A computational survey of mean nearest-neighbour distance, Fermi velocity and density in elemental crystals

Here I report calculated mean nearest-neighbour distance, Fermi velocity and density for 14 elemental crystals. All values come from AM05 calculations carried out in VASP.

```
crystal  structure  mean nearest-neighbour distance (Å)  mean Fermi velocity (×10⁵ m/s)  density (g/cm³)
W           P6/mmm                                 2.58                            3.77            19.05
Ta             bcc                                 2.84                            6.15            17.05
Ru             hcp                                 2.62                            6.64            12.69
Pd        P6_3/mmc                                 2.73                            2.38            12.18
Pd             bcc                                 2.67                            4.95            12.12
Mo             bcc                                 2.71                            8.08            10.42
Bi           Pm-3m                                 3.23                           16.95            10.32
Fe             fcc                                 2.40                            3.78             9.43
Cu             fcc                                 2.52                           10.99             9.31
As           Pm-3m                                 2.69                           16.85             6.40
Ti             hcp                                 2.84                            2.71             4.75
Ba             bcc                                 4.29                            3.83             3.75
Sr             hcp                                 4.21                            2.65             2.70
K              fcc                                 4.72                            8.05             0.88
```

I find no clear relation between the Fermi velocity and the mean nearest-neighbour distance in this set. Bi shows the highest Fermi velocity in the table, 16.95 ×10⁵ m/s, while Pd (P6_3/mmc) shows the lowest, 2.38 ×10⁵ m/s. For W and Ba, the mean nearest-neighbour distances (2.58 Å and 4.29 Å) differ clearly, although the Fermi velocities (3.77 ×10⁵ m/s and 3.83 ×10⁵ m/s) are nearly the same.